# Worked example: the Fermi velocity and density of states near the Fermi level of elemental crystals

For 7 elemental crystals, the Fermi velocity and density of states near the Fermi level were computed with PBE. The program used was GPAW. The table summarises the results. All structures had been relaxed beforehand, using r2SCAN.

| crystal | mean Fermi velocity (×10⁵ m/s) | DOS within 0.2 eV of the Fermi level (states/eV per atom) |
|---|---|---|
| Pd (fcc) | 2.760 | 2.177 |
| Lu (hcp) | 2.916 | 1.728 |
| Pt (fcc) | 4.193 | 1.838 |
| Nb (bcc) | 5.534 | 1.536 |
| Sn (I4_1/amd) | 12.622 | 0.483 |
| Zn (hcp) | 13.388 | 0.209 |
| Ag (bcc) | 13.782 | 0.283 |

There is a general tendency for the Fermi velocity to be lower where the density of states near the Fermi level is higher. The tendency does not hold for every pair. Compare Pt and Lu: Pt has the higher density of states near the Fermi level (1.838 states/eV per atom against 1.728 states/eV per atom), while its Fermi velocity is higher (4.193 ×10⁵ m/s against 2.916 ×10⁵ m/s). Of the crystals in the table, Pd has the highest density of states near the Fermi level, 2.177 states/eV per atom, and Zn has the lowest, 0.209 states/eV per atom.